We ran r2SCAN+D3(BJ)-ATM calculations in the unnamed plane-wave code for 11 point defects in crystals that contain mercury. The table shows the resulting change in volume per atom and distance to the site's neighbours.

<table>
<tr><th>crystal</th><th>crystal structure</th><th>defect</th><th>change in volume (%)</th><th>mean distance to neighbours (Å)</th></tr>
<tr><td>HgTe</td><td>zinc blende</td><td>As-doped, cell of 32 atoms</td><td>-1.7</td><td>2.5645</td></tr>
<tr><td>CuAgHgSiSe4</td><td>I-4</td><td>Ga-doped, cell of 32 atoms</td><td>-0.5</td><td>2.6062</td></tr>
<tr><td>HgSe</td><td>R3m</td><td>As-doped, −1.2% biaxial strain in the (111) plane, cell of 32 atoms</td><td>-0.3</td><td>2.5378</td></tr>
<tr><td>HgO</td><td>Pnma</td><td>Bi-doped, cell of 32 atoms</td><td>-0.2</td><td>2.2729</td></tr>
<tr><td>HgS</td><td>zinc blende</td><td>Si-doped, cell of 54 atoms</td><td>0.1</td><td>2.1702</td></tr>
<tr><td>Cd2Hg3Te3Se2</td><td>Cm</td><td>Sb-doped, cell of 30 atoms</td><td>0.9</td><td>2.7323</td></tr>
<tr><td>Ag2HgSiS4</td><td>I-42m</td><td>In-doped, cell of 32 atoms</td><td>0.9</td><td>2.6145</td></tr>
<tr><td>Mg2Zn2Hg3Te7</td><td>Cm</td><td>Al-doped, cell of 28 atoms</td><td>1.5</td><td>2.6676</td></tr>
<tr><td>ZnCdHgS3</td><td>Cm</td><td>Cl-doped, cell of 36 atoms</td><td>1.7</td><td>2.7721</td></tr>
<tr><td>Zn2CdHgTe2Se2</td><td>Pm</td><td>25% Sb</td><td>2.0</td><td>2.9265</td></tr>
<tr><td>Ga2HgSe4</td><td>I-4</td><td>25% Bi</td><td>8.0</td><td>2.7688</td></tr>
</table>

Zn2CdHgTe2Se2 with 25% Sb has the largest distance to the site's neighbours, at 2.9265 Å. Si-doped HgS has the smallest distance to the site's neighbours, at 2.1702 Å. Where the distance to the site's neighbours is larger, the change in volume per atom is usually larger too. As-doped HgTe is an exception. Its distance to the site's neighbours is larger than that of Si-doped HgS (2.5645 Å against 2.1702 Å), but its change in volume per atom is smaller (-1.7 % against 0.1 %). This also happens for Ga-doped CuAgHgSiSe4 and Bi-doped HgO. Ga-doped CuAgHgSiSe4 has the larger distance to the site's neighbours, 2.6062 Å compared with 2.2729 Å. Still, the change in volume per atom of Ga-doped CuAgHgSiSe4 is smaller, -0.5 % compared with -0.2 %. For the 3 crystals that contain cadmium, the distance to the site's neighbours averages 2.8103 Å. The remaining crystals average 2.5253 Å.